### Crystals with the Heusler structure that contain tin: Fermi velocity, density of states near the Fermi level and net spin moment per atom

For 8 crystals with the Heusler structure that contain tin we calculated the Fermi velocity, density of states near the Fermi level and net spin moment per atom with LDA, using SIESTA. The results are collected in the table below.

| crystal | mean Fermi velocity (×10⁵ m/s) | DOS within 0.2 eV of the Fermi level (states/eV per atom) | net moment per atom (μB) |
|---|---|---|---|
| FeIr2Sn | 1.716 | 1.49 | 0.886 |
| TiCo2Sn | 1.833 | 1.01 | 0.323 |
| Ni2ReSn | 1.915 | 1.49 | 0.000 |
| Co2NiSn | 1.957 | 1.53 | 0.480 |
| FeOs2Sn | 2.773 | 1.08 | 0.884 |
| FeRu2Sn | 3.144 | 0.76 | 0.995 |
| CoCu2Sn | 4.081 | 0.78 | 0.124 |
| MnNi2Sn | 4.159 | 0.67 | 0.946 |

Of the crystals considered, Co2NiSn has the highest density of states near the Fermi level, at 1.53 states/eV per atom, whereas MnNi2Sn, at 0.67 states/eV per atom, has the lowest. Crystals with a higher density of states near the Fermi level generally have a lower Fermi velocity. The comparison of Co2NiSn with TiCo2Sn runs counter to this trend. Although Co2NiSn has the higher density of states near the Fermi level of the two (1.53 states/eV per atom against 1.01 states/eV per atom), its Fermi velocity is higher (1.957 ×10⁵ m/s against 1.833 ×10⁵ m/s).